For 13 point defects in crystals that contain silicon, the substitution energy and distance to the site's neighbours were calculated with PBE using GPAW, and the results are collected in the following table.

| crystal | crystal structure | defect | substitution energy (eV) | mean distance to neighbours (Å) |
|---|---|---|---|---|
| SiGe5N8 | I-4 | Bi-doped, cell of 28 atoms | 4.294 | 2.17 |
| ZrHfSi2S2 | P4mm | Ti-doped, cell of 24 atoms | 0.915 | 2.70 |
| SiGe | zinc blende | Sb-doped, cell of 32 atoms | 0.895 | 2.66 |
| Si5Ge7 | P3m1 | Sb-doped, cell of 36 atoms | 0.770 | 2.65 |
| Si14GePb | P-42m | Ga-doped, cell of 32 atoms | 0.278 | 2.46 |
| CoNiSi4 | P4/mmm | Pt-doped, cell of 24 atoms | 0.222 | 2.47 |
| SiP | – | As-doped, sheet, cell of 36 atoms | 0.190 | 2.39 |
| Si7Ge | P-4m2 | P-doped, −3% biaxial strain in the (001) plane, cell of 32 atoms | 0.140 | 2.34 |
| Si3Ge | R-3 | As-doped, cell of 32 atoms | 0.127 | 2.50 |
| SiGe5 | P3m1 | Ga-doped, cell of 24 atoms | 0.094 | 2.48 |
| BaSi2 | Pnma | As-doped, cell of 24 atoms | -0.200 | 2.48 |
| WSi2 | I4/mmm | Mo-doped, −2.4% biaxial strain in the (001) plane, cell of 27 atoms | -0.511 | 2.60 |
| Li2MoSiTe6 | Cm | I-doped, cell of 30 atoms | -0.539 | 2.87 |

The distance to the site's neighbours does not follow the substitution energy in any evident way here. The distance to the site's neighbours ranges from 2.17 Å for Bi-doped SiGe5N8 to 2.87 Å for I-doped Li2MoSiTe6.